Calculated values of the density and mean nearest-neighbour distance are given below for 10 crystals that contain nitrogen. They were obtained with r2SCAN+D3(BJ), using the unnamed code.

```
crystal	structure	density (g/cm³)	mean nearest-neighbour distance (Å)
W2N3	P6_3/mmc	12.24	2.04
AlN	wurtzite	3.30	1.88
Al3BSb2N2	Pm	4.56	1.98
VN	rock salt	6.34	2.04
HfVN2	P4/mmm	10.46	2.17
VMoN2	P-6m2	7.89	2.09
HfV3N4	Pm-3m	8.54	2.11
InN	wurtzite	6.92	2.15
Hf3VN4	Pm-3m	12.03	2.23
HfN	rock salt	13.92	2.26
```

Crystals with a higher density tend to have a larger mean nearest-neighbour distance as well. The tendency does not hold for W2N3 and InN. Here W2N3 has the higher density (12.24 g/cm³, against 6.92 g/cm³ for InN), but its mean nearest-neighbour distance, 2.04 Å, is smaller than the 2.15 Å found for InN. Of all entries, the density of HfN is the highest, with 13.92 g/cm³. The density of AlN is the lowest, with 3.30 g/cm³. The mean density is 11.24 g/cm³ among the 4 crystals that contain hafnium and 6.88 g/cm³ among the remaining ones.